**Summary: maximum shift of a host atom and outward shift of the neighbours of point defects in crystals that contain zirconium**

I calculated the maximum shift of a host atom and outward shift of the neighbours of 12 point defects in crystals that contain zirconium with PET-OMat-S, using UPET, and the values are collected below.

<table>
<tr><th>crystal</th><th>crystal structure</th><th>defect</th><th>max. shift of a host atom (Å)</th><th>mean outward shift of neighbours (Å)</th></tr>
<tr><td>ZrHfSe4</td><td>–</td><td>Hf vacancy, sheet, cell of 23 atoms</td><td>0.795</td><td>-0.13</td></tr>
<tr><td>ZrTiO4</td><td>Pnc2</td><td>Ti-on-Zr antisite, cell of 24 atoms</td><td>0.148</td><td>-0.09</td></tr>
<tr><td>ZrHf9</td><td>P-6m2</td><td>Zr vacancy, cell of 39 atoms</td><td>0.113</td><td>-0.02</td></tr>
<tr><td>Zr8C3N5</td><td>Cm</td><td>C-on-N antisite (site 5 of 5), cell of 32 atoms</td><td>0.015</td><td>-0.01</td></tr>
<tr><td>YZrHf2</td><td>Pmm2</td><td>Hf vacancy (next to 6 Hf, 2 Y and 4 Zr), cell of 31 atoms</td><td>0.102</td><td>0.03</td></tr>
<tr><td>ZrHf3N4</td><td>P4/mmm</td><td>Zr-on-Hf antisite (site 2 of 2), cell of 32 atoms</td><td>0.043</td><td>0.04</td></tr>
<tr><td>Zr3Hf2VN6</td><td>C2</td><td>Zr vacancy (site 1 of 3), cell of 35 atoms</td><td>0.138</td><td>0.06</td></tr>
<tr><td>Zr2HfTiN4</td><td>R3m</td><td>Zr vacancy (site 1 of 2), cell of 31 atoms</td><td>0.075</td><td>0.07</td></tr>
<tr><td>ZrHf2TiN4</td><td>Pmm2</td><td>Hf vacancy (site 1 of 2), cell of 31 atoms</td><td>0.101</td><td>0.09</td></tr>
<tr><td>Zr3Ta2C5</td><td>R-3m</td><td>C vacancy (site 2 of 3), cell of 29 atoms</td><td>0.146</td><td>0.11</td></tr>
<tr><td>ZrSeO</td><td>P4/nmm</td><td>Zr vacancy, cell of 23 atoms</td><td>0.240</td><td>0.21</td></tr>
<tr><td>ZrSiO4</td><td>I4_1/a</td><td>Zr-on-Si antisite, cell of 24 atoms</td><td>0.285</td><td>0.28</td></tr>
</table>

At the top of the range in maximum shift of a host atom is the Hf vacancy in ZrHfSe4 with 0.795 Å, at the bottom the C-on-N antisite in Zr8C3N5 with 0.015 Å. The outward shift of the neighbours and the maximum shift of a host atom do not appear to be related in any clear way here. The mean maximum shift of a host atom is 0.074 Å for the 5 crystals that contain nitrogen and 0.261 Å for the remaining ones.